Calculated distance to the site's neighbours and substitution energy of cadmium-doped crystals

The table lists the distance to the site's neighbours and substitution energy of 13 cadmium-doped crystals, calculated with r2SCAN in the unnamed plane-wave code.

```
crystal    crystal structure                                                                defect  mean distance to neighbours (Å)  substitution energy (eV)
In2Ag                 I4/mcm                                            Cd-doped, cell of 24 atoms                            3.004                       0.3
MgGaInO4                 R3m                                            Cd-doped, cell of 28 atoms                            2.266                       3.2
Al                       hcp                                            Cd-doped, cell of 48 atoms                            2.883                       0.9
Mg4Ag3Au               Im-3m                                            Cd-doped, cell of 32 atoms                            2.888                       0.4
ScN                rock salt                                            Cd-doped, cell of 54 atoms                            2.370                       6.6
TiAl2O5                 Cmcm                                            Cd-doped, cell of 48 atoms                            2.177                       7.9
SrAuSi3                 I4mm  Cd-doped, +0.75% biaxial strain in the (001) plane, cell of 45 atoms                            2.649                       1.4
AlAgO2                Pna2_1                                            Cd-doped, cell of 32 atoms                            2.152                       7.3
MgHgS2                    Cm                                            Cd-doped, cell of 32 atoms                            2.540                       1.7
ZnHg2Te3                  C2                                            Cd-doped, cell of 24 atoms                            2.783                      -0.5
AlIn5AsP5               P3m1                                            Cd-doped, cell of 48 atoms                            2.587                       1.6
Ti3AlC                 Pm-3m                                            Cd-doped, cell of 35 atoms                            2.998                       0.6
ZnGeO3                  Pnma                                            Cd-doped, cell of 40 atoms                            2.203                       0.9
```

As a rule, though not without exception, the crystals with a higher substitution energy show a smaller distance to the site's neighbours. The tendency does not hold for Cd-doped MgHgS2 compared with Cd-doped ZnGeO3. Although the substitution energy of Cd-doped MgHgS2 is higher, 1.7 eV as opposed to 0.9 eV, its distance to the site's neighbours of 2.540 Å is larger than the 2.203 Å of Cd-doped ZnGeO3. A mean distance to the site's neighbours of 2.200 Å is found for the 4 entries that contain oxygen, as against 2.745 Å for the others. The defect energies refer to neutral defects and to atoms exchanged with the pure elements.